Using PBEsol as implemented in VASP 6.6.1, we computed the mean nearest-neighbour distance, formation energy and density of states near the Fermi level of 8 crystals of three elements. The table below summarizes these values.

| crystal | mean nearest-neighbour distance (Å) | formation energy (eV/atom) | DOS within 0.2 eV of the Fermi level (states/eV per atom) |
|---|---|---|---|
| TaVCo6 (P-6m2) | 2.4355 | -0.22 | 0.928 |
| Mn2SeO (R-3m) | 2.2869 | -0.62 | 0.453 |
| In3Ni4Si3 (Pm) | 2.4077 | -0.26 | 0.436 |
| NiCuSi2 (Pmn2_1) | 2.3089 | -0.24 | 0.396 |
| GaAu2Sb (Pmn2_1) | 2.6765 | -0.10 | 0.384 |
| MgIn2Si2 (P4mm) | 2.6981 | 0.35 | 0.336 |
| Cu2AgAu (P3m1) | 2.5906 | 0.07 | 0.297 |
| GePb3C2 (I-4m2) | 2.3953 | 1.18 | 0.249 |

Crystals with a higher density of states near the Fermi level tend to have a lower formation energy. The trend does not hold for TaVCo6 and In3Ni4Si3. Although the density of states near the Fermi level of TaVCo6, 0.928 states/eV per atom, is higher than that of In3Ni4Si3, 0.436 states/eV per atom, its formation energy is higher, at -0.22 eV/atom against -0.26 eV/atom.